### Volume per atom and band gap across crystals that contain barium

We ran HSE06 in the unnamed code on 8 crystals that contain barium. What came out is the volume per atom and band gap you see in the table.

```json
[
  {"crystal": "BaMgIn3", "structure": "I-4m2", "volume per atom (Å³)": 29.601, "band gap (eV)": 0.00},
  {"crystal": "Ba3Cu", "structure": "Cmmm", "volume per atom (Å³)": 56.824, "band gap (eV)": 0.00},
  {"crystal": "Ba2HfSe2S2", "structure": "I4/mmm", "volume per atom (Å³)": 28.830, "band gap (eV)": 1.44},
  {"crystal": "Ba4P2O", "structure": "Cmce", "volume per atom (Å³)": 31.691, "band gap (eV)": 1.62},
  {"crystal": "BaAgSeF", "structure": "P4/nmm", "volume per atom (Å³)": 22.645, "band gap (eV)": 2.24},
  {"crystal": "Ba2ZrPdO6", "structure": "Fm-3m", "volume per atom (Å³)": 13.539, "band gap (eV)": 2.90},
  {"crystal": "BaSr3CaO5", "structure": "Cm", "volume per atom (Å³)": 17.286, "band gap (eV)": 4.11},
  {"crystal": "BaMoO4", "structure": "I4_1/a", "volume per atom (Å³)": 16.860, "band gap (eV)": 5.73}
]
```

For the volume per atom, the two ends are Ba3Cu at 56.824 Å³ and Ba2ZrPdO6 at 13.539 Å³. Put the volume per atom next to the band gap. Mostly, when one goes up, the other goes down. But look at Ba4P2O and BaMgIn3. Ba4P2O has the larger volume per atom, 31.691 Å³ against 29.601 Å³. Yet its band gap is larger: 1.62 eV against 0.00 eV. Average the volume per atom over the 4 crystals that contain oxygen. You get 19.844 Å³. Over the rest, 34.475 Å³.